Calculated mean nearest-neighbour distance and density of crystals of space group Cm

Here we give the mean nearest-neighbour distance and density of 7 crystals of space group Cm. The values come from CHGNet 0.3.0 calculations in the chgnet package. The mean atomic mass comes from the formula alone, not from the calculations.

```
crystal,mean nearest-neighbour distance (Å),mean atomic mass (u),density (g/cm³)
AlGa3O6,1.849,33,5.160
Al2GaN3,1.911,28,4.183
Hf2TiMoO8,1.946,52,6.221
Al3InAs3N,2.201,54,4.236
Al4SbP3,2.405,40,2.980
Si3Ge4Sn,2.456,62,4.309
AlIn3P4,2.475,62,4.194
```

The table shows a trend. When the mean atomic mass is higher, the mean nearest-neighbour distance is mostly larger too. Compare AlGa3O6 and Al2GaN3: mean atomic mass 33 u and 28 u, mean nearest-neighbour distance 1.849 Å and 1.911 Å. Here the crystal with the higher mean atomic mass has the smaller mean nearest-neighbour distance, against the trend. The mean nearest-neighbour distance ranges from 1.849 Å for AlGa3O6 to 2.475 Å for AlIn3P4.